# The band gap and effective hole mass of crystals that contain carbon

The values in the table come from LDA calculations in VASP and give the band gap and effective hole mass of 9 crystals that contain carbon. The calculations start from crystal structures relaxed with r2SCAN+D3(BJ).

| crystal | structure | band gap (eV) | hole mass (mₑ) |
|---|---|---|---|
| H3Se2C4NO | P-1 | 0.6 | 0.445 |
| Te2C | Pnma | 0.7 | 0.596 |
| H11C19 | P2_1/c | 1.3 | 2.935 |
| C5Br4 | P2_1/c | 1.8 | 1.659 |
| Se2C | Pnma | 1.9 | 1.103 |
| H9C14I | Pnma | 2.5 | 3.448 |
| CS2 | Pnma | 2.7 | 1.562 |
| HgH3CSO3 | C2/c | 3.0 | 2.048 |
| CO2 | Pnma | 6.4 | 3.622 |

The band gap is largest for CO2, at 6.4 eV, and smallest for H3Se2C4NO, at 0.6 eV. The effective hole mass and the band gap largely go together: a larger effective hole mass usually comes with a larger band gap. The tendency does not hold for H11C19 and CS2. With 2.935 mₑ against 1.562 mₑ, H11C19 has the larger effective hole mass, yet its band gap is smaller: 1.3 eV against 2.7 eV. The 3 crystals that contain oxygen have a mean band gap of 3.3 eV, the others a mean of 1.8 eV.

The band gaps here come from LDA, which usually underestimates them relative to measurement.